For 8 films with (0001) faces I calculated the surface energy and mean nearest-neighbour distance with PET-OMat-S, running the calculations in UPET 0.3.1. The table lists the results.

| crystal | crystal structure | film | surface energy (J/m²) | mean nearest-neighbour distance (Å) |
|---|---|---|---|---|
| FeCo2(0001) | CdI2 type | 12.3 Å | 2.12 | 2.48 |
| Rh(0001) | hcp | 10.8 Å | 2.04 | 2.67 |
| TaSi2(0001) | P6_222 | 6.6 Å | 1.97 | 2.57 |
| Ti3N2(0001) | R-3c | 9.5 Å | 2.61 | 2.02 |
| Lu(0001) | hcp | 10.9 Å | 0.87 | 3.34 |
| ReW3(0001) | R-3m | 4.5 Å | 3.36 | 2.52 |
| TaMo4(0001) | R-3m | 4.6 Å | 2.80 | 2.48 |
| Sn3N4(0001) | P6_3/m | 3.5 Å | 0.79 | 2.04 |

I could not find a clear link between the surface energy and the mean nearest-neighbour distance in these data. The mean nearest-neighbour distance ranges from 2.02 Å for Ti3N2(0001) up to 3.34 Å for Lu(0001).